## Crystals of three elements and their band gaps

Here we collect the band gaps of 6 crystals of three elements. The values come from calculations with PBEsol, run in SIESTA 5.4.2. A separate relaxation with PBE gave the crystal structures used here. The formula alone gives the mean atomic mass. No calculation is needed for it.

```
crystal   structure  mean atomic mass (u)  band gap (eV)
Mn2AlAs        P2_1                    53           0.00
Ta3Mo3C4       P3m1                    88           0.00
LuBO3          R-3c                    47           4.94
Al2CuAg          Cm                    56           0.00
Mg4ZnO5        Immm                    24           3.11
Sc4InN5      I4/mmm                    36           0.16
```

The mean atomic mass and the band gap tend to move in opposite directions. A higher mean atomic mass usually goes with a smaller band gap. LuBO3 and Mg4ZnO5 break the pattern. The mean atomic mass is 47 u for LuBO3 and 24 u for Mg4ZnO5. The band gap is 4.94 eV for LuBO3 and 3.11 eV for Mg4ZnO5, so that of LuBO3 is larger.